# Crystals of space group P3m1: density and volume per atom

This page collects calculated density and volume per atom for 12 crystals of space group P3m1. The calculations used PET-OMat-S as implemented in UPET.

| crystal | density (g/cm³) | volume per atom (Å³) |
|---|---|---|
| Sc2AlGaN4 | 3.9 | 12.9 |
| Al3Ga3As4P2 | 4.0 | 22.7 |
| AlInAsP | 4.1 | 24.9 |
| BeCd2SeS2 | 4.5 | 23.2 |
| NbSiC2 | 4.8 | 12.4 |
| SiGe6Sn5 | 5.1 | 28.7 |
| BaSr2Ti2SnO9 | 5.7 | 13.1 |
| ZrHfSnSe6 | 6.2 | 25.5 |
| ZrTiAs2 | 6.3 | 19.0 |
| TaMoN2 | 10.1 | 12.6 |
| TaC | 11.3 | 14.1 |
| Nb3W2Mo | 12.1 | 17.0 |

Across the table the volume per atom ranges from 12.4 Å³ for NbSiC2 to 28.7 Å³ for SiGe6Sn5. In this set, the density does not follow the volume per atom in any clear way. The density of a crystal follows from two numbers: mean atomic mass and volume per atom. Mass in u over volume in Å³, times 1.6605, gives density in g/cm³.